## Calculated formation energy, effective electron mass, density and band gap for crystals that contain calcium

The table lists formation energy, effective electron mass, density and band gap for 6 crystals that contain calcium. All values were calculated at the LDA level with CP2K 2026.2.

\begin{tabular}{lrrrr}
\hline
crystal & formation energy (eV/atom) & electron mass (mₑ) & density (g/cm³) & band gap (eV) \\
\hline
CaZnO2 (Cmmm) & -2.298 & 0.339 & 3.913 & 1.64 \\
RbCaBr3 (cubic perovskite) & -2.275 & 0.334 & 3.585 & 3.89 \\
Ca3MgOF6 (Pmn2\_1) & -3.833 & 0.539 & 3.197 & 4.67 \\
Ca3SO6 (P2\_1/m) & -2.720 & 0.545 & 3.190 & 3.52 \\
CaMgAlAgS4 (I-4) & -1.288 & 0.242 & 2.976 & 2.05 \\
Na2CaSe2 (Ibam) & -1.288 & 0.261 & 2.843 & 2.01 \\
\hline
\end{tabular}

In most cases, the larger the effective electron mass, the lower the formation energy. Ca3SO6 and Ca3MgOF6 do not follow this tendency. The effective electron mass of Ca3SO6 is larger (0.545 mₑ vs. 0.539 mₑ), yet its formation energy is higher than that of Ca3MgOF6 (-2.720 eV/atom vs. -3.833 eV/atom).

Band gaps calculated with LDA are usually smaller than measured ones.